The table lists the volume per atom, density and degree of spin polarisation near the Fermi level of 12 crystals of space group P4/mmm, calculated with r2SCAN in the unnamed code.

\begin{tabular}{lrrr}
\hline
crystal & volume per atom (Å³) & density (g/cm³) & degree of spin polarisation (\%) \\
\hline
CaYFe2O5 & 11.935 & 4.957 & 63 \\
Sc2GaCo & 17.263 & 5.256 & 16 \\
Mn5Al4Ga & 13.870 & 5.415 & 38 \\
SrYFe2O5 & 12.239 & 5.551 & 60 \\
BaYFe2O5 & 12.742 & 6.051 & 58 \\
SrTiBi2O6 & 15.805 & 6.823 & 1 \\
Fe5Co4Ni & 11.471 & 8.304 & 56 \\
Nb2CoCu & 14.852 & 8.617 & 6 \\
Fe5Co4Pd & 11.937 & 8.644 & 39 \\
Fe5Co4Pt & 11.958 & 9.860 & 44 \\
FeNiPd2 & 13.274 & 10.239 & 61 \\
FePdPt2 & 14.588 & 15.720 & 38 \\
\hline
\end{tabular}

CaYFe2O5 has the highest degree of spin polarisation near the Fermi level, 63 %, while SrTiBi2O6 has the lowest, 1 %. Where the volume per atom is larger, the degree of spin polarisation near the Fermi level is mostly lower. Compare FeNiPd2 and Fe5Co4Pd: the volume per atom is 13.274 Å³ for FeNiPd2 and 11.937 Å³ for Fe5Co4Pd, while the degree of spin polarisation near the Fermi level is 61 % and 39 %. So the crystal with the larger volume per atom here has the higher degree of spin polarisation near the Fermi level. SrYFe2O5 and Fe5Co4Ni also break the tendency: SrYFe2O5 has the larger volume per atom (12.239 Å³ against 11.471 Å³), yet its degree of spin polarisation near the Fermi level is higher (60 % against 56 %). The calculations do not settle which of these crystals can actually be made. Some of them exist only on paper.